Table of substitution energy and change in volume per atom for point defects in crystals that contain niobium

This table covers 15 point defects in crystals that contain niobium. For each one it gives the substitution energy and change in volume per atom. We calculated these with PBE+D3(BJ), using VASP.

```
crystal,crystal structure,defect,substitution energy (eV),change in volume (%)
NbReTeS3,P3m1,"P-doped, cell of 24 atoms",-1.01,-0.95
NbInTe2Se2,P2/m,"S-doped, cell of 24 atoms",-0.69,-1.35
TaNbSeS3,P3m1,"Sc-doped, cell of 24 atoms",-0.49,1.42
NbSnS4,P-3m1,"Ga-doped, cell of 24 atoms",0.09,-3.21
Nb4TeSe7,P3m1,"Ta-doped, cell of 36 atoms",0.15,0.11
NbWMo2S8,Pmm2,"I-doped, cell of 24 atoms",0.75,3.37
NbSnSe2S2,P2/m,"N-doped, cell of 24 atoms",1.29,-0.93
TaNbTe2Se2,P-6m2,"As-doped, cell of 24 atoms",1.45,1.38
Nb2W2Se7S,Pm,"As-doped, cell of 24 atoms",1.61,-0.65
NbW3S8,Pmm2,"P-doped, cell of 24 atoms",1.86,-0.62
TaNbSe2S2,P3m1,"As-doped, cell of 24 atoms",2.05,-0.02
NbWTeS3,P3m1,"Ga-doped, cell of 24 atoms",2.10,2.60
NbWSe4,P-6m2,"Ga-doped, cell of 24 atoms",3.31,2.34
TaNbSe3S,P3m1,"Sb-doped, cell of 24 atoms",3.51,3.96
NbW3Se8,Pmm2,"Bi-doped, cell of 24 atoms",4.32,4.89
```

The change in volume per atom is largest for Bi-doped NbW3Se8, at 4.89 %. It is smallest for Ga-doped NbSnS4, at -3.21 %. The change in volume per atom and the substitution energy tend to rise together. A crystal with a larger change in volume per atom usually has a higher substitution energy too. Sc-doped TaNbSeS3 and As-doped Nb2W2Se7S go against this trend. The change in volume per atom of Sc-doped TaNbSeS3 is larger (1.42 % against -0.65 %). But its substitution energy is lower (-0.49 eV against 1.61 eV). We only look at neutral defects. Their energies refer to exchange of atoms with the pure elements.